Films with (111) faces: density of states near the Fermi level and work function

This entry records density of states near the Fermi level and work function for 7 films with (111) faces. None of the values are measured: each comes from an SCAN calculation in GPAW. The geometries used here come from an earlier relaxation with PBEsol.

```
crystal,crystal structure,film,DOS within 0.2 eV of the Fermi level (states/eV per atom),work function (eV)
In(111),bcc,10.7 Å,0.464,3.977
TiAl2(111),fluorite,17.8 Å,0.770,4.546
Au2Rh3(111),–,"11 Å, Au at the surface",1.031,5.316
Cu3Au(111),Cu3Au type,8.6 Å,0.271,5.025
Mo(111),bcc,6.3 Å,0.985,3.990
CuAu3(111),Cu3Au type,6.9 Å,0.403,5.284
Rh(111),–,"11 Å, Rh at the surface",1.433,5.162
```

The largest work function in the table belongs to Au2Rh3(111) (5.316 eV), and the smallest to In(111) (3.977 eV). As far as this table goes, knowing the work function of a crystal tells one little about its density of states near the Fermi level. With a work function of 5.316 eV, Au2Rh3(111) is very near CuAu3(111) at 5.284 eV. The density of states near the Fermi level is another matter: 1.031 states/eV per atom against 0.403 states/eV per atom.